Computed values for crystals of space group P6/mmm: volume per atom and density

The table summarizes LDA results from the unnamed code for the volume per atom and density of 8 crystals of space group P6/mmm. Note on the columns: the mean atomic mass is derived from the formula, not from the calculations. The volumes calculated with LDA tend to be slightly smaller than measured values, so the densities are slightly overestimated.

| crystal | volume per atom (Å³) | density (g/cm³) | mean atomic mass (u) |
|---|---|---|---|
| Pt | 15.11 | 21.4 | 195 |
| W | 15.76 | 19.4 | 184 |
| Hf | 20.63 | 14.4 | 178 |
| Ni | 10.23 | 9.5 | 59 |
| Li2Pt | 12.64 | 9.2 | 70 |
| Li2Pd | 12.89 | 5.2 | 40 |
| B | 6.45 | 2.8 | 11 |
| Be | 7.68 | 1.9 | 9 |

Among these crystals, Hf has the largest volume per atom at 20.63 Å³, while B has the smallest at 6.45 Å³. The mean atomic mass and the volume per atom tend to rise together, with a higher mean atomic mass generally accompanied by a larger volume per atom. Still, there are departures from the trend, such as Pt and Hf. Here Pt has the higher mean atomic mass, at 195 u against 178 u, while its volume per atom is smaller, at 15.11 Å³ against 20.63 Å³.